This memo collects calculated transverse speed of sound and lattice parameter a for 6 crystals of space group Pm-3m that contain nitrogen. The calculations were run with BEEF-vdW in VASP 6.6.1. Unlike the other columns, the mean atomic mass comes from the formula alone, not from the calculations.

| crystal | mean atomic mass (u) | transverse speed of sound (km/s) | a (Å) |
|---|---|---|---|
| Hf3CdN4 | 87.99 | 3.4 | 4.597 |
| MgHf3N4 | 76.98 | 4.0 | 4.503 |
| Hf3CuN4 | 81.88 | 3.4 | 4.496 |
| Ti4C3N | 30.19 | 6.3 | 4.313 |
| Ti3CrN4 | 31.45 | 5.5 | 4.231 |
| TiCr3N4 | 32.49 | 5.3 | 4.193 |

Splitting the table by whether the crystals contain titanium gives 3 crystals with a mean transverse speed of sound of 5.7 km/s, and a mean of 3.6 km/s for the rest. In most cases, a higher transverse speed of sound goes together with a lower mean atomic mass.